Using PBEsol in SIESTA, we calculated the minimum direct gap and volume per atom of 8 crystals that contain aluminium, and the results are collected in the table below. The figure for mean atomic mass is no product of the calculations: the formula fixes it.

| crystal | structure | minimum direct gap (eV) | volume per atom (Å³) | mean atomic mass (u) |
|---|---|---|---|---|
| RbAlBr4 | P2_1/c | 2.6 | 29.87 | 72.0 |
| Al3B2As5 | R3m | 0.6 | 19.31 | 47.7 |
| TiAlAu | half-Heusler | 0.7 | 18.46 | 90.6 |
| AlO | I4/mmm | 3.2 | 13.03 | 21.5 |
| InAlN2 | I-42d | 1.5 | 12.84 | 42.5 |
| Al3Ga2N5 | R3m | 2.9 | 10.93 | 29.0 |
| ScAlGa2O6 | R-3 | 3.6 | 10.33 | 30.7 |
| BaTiAl2O6 | P4/mmm | 0.9 | 10.30 | 33.5 |

A higher mean atomic mass tends to go with a smaller minimum direct gap in this table. The trend is not without exceptions. The mean atomic mass of RbAlBr4 is higher than that of BaTiAl2O6, 72.0 u compared with 33.5 u, but the minimum direct gap of RbAlBr4 is larger: 2.6 eV against 0.9 eV. ScAlGa2O6 has the largest minimum direct gap in the table, 3.6 eV, and Al3B2As5 the smallest minimum direct gap, 0.6 eV.